The following table contains calculated volume per atom, formation energy and density for 7 crystals that contain carbon. All calculations used WC and were run in SIESTA.

| crystal | structure | volume per atom (Å³) | formation energy (eV/atom) | density (g/cm³) |
|---|---|---|---|---|
| GeSn2C | Pm | 21.0 | 0.53 | 6.4 |
| HfSiC2 | P3m1 | 13.1 | -0.10 | 7.3 |
| Cr4Sn2CN | P-3m1 | 12.7 | -0.16 | 7.7 |
| NbCrW2C4 | Pmm2 | 10.1 | -0.16 | 11.5 |
| Ta2C | Pbcn | 13.6 | -0.66 | 15.2 |
| Nb5C2N3 | P-6m2 | 11.0 | -1.07 | 8.0 |
| Hf6CN5 | P-3m1 | 11.6 | -2.01 | 13.8 |

Across the table, the density is highest for Ta2C (15.2 g/cm³) and lowest for GeSn2C (6.4 g/cm³). There is a general tendency for the formation energy to decrease as the density increases. NbCrW2C4 and Nb5C2N3 depart from this trend: NbCrW2C4 has the higher density (11.5 g/cm³ against 8.0 g/cm³), yet its formation energy is higher (-0.16 eV/atom against -1.07 eV/atom).